### Crystals that contain germanium: effective hole mass, elastic constant C44, effective electron mass and maximum zone-centre phonon frequency without LO shift

For 6 crystals that contain germanium I give here the effective hole mass, elastic constant C44, effective electron mass and maximum zone-centre phonon frequency without LO shift. The values come from my own calculations with LDA, run in VASP 6.6.1.

```
crystal       structure  hole mass (mₑ)  C44 (GPa)  electron mass (mₑ)  max. phonon at Γ, no LO shift (cm⁻¹)
SiGe               R-3m            0.15       52.6                0.20                                471.25
HfPtGe     half-Heusler            0.34       85.9                1.02                                187.30
ZrPtGe     half-Heusler            0.40       80.6                1.11                                217.55
CdGeN2             R-3m            0.59       51.5                0.14                                610.85
ZnGeN2             R-3m            0.62       62.8                0.44                                643.31
MgZnGe2O6            R3            2.10       63.5                0.30                                701.00
```

I find the highest elastic constant C44 for HfPtGe and the lowest for CdGeN2, at 85.9 GPa and 51.5 GPa respectively. A higher elastic constant C44 mostly goes with a larger effective electron mass in this table. HfPtGe has a higher elastic constant C44 than ZrPtGe (85.9 GPa against 80.6 GPa), yet its effective electron mass is smaller: 1.02 mₑ against 1.11 mₑ.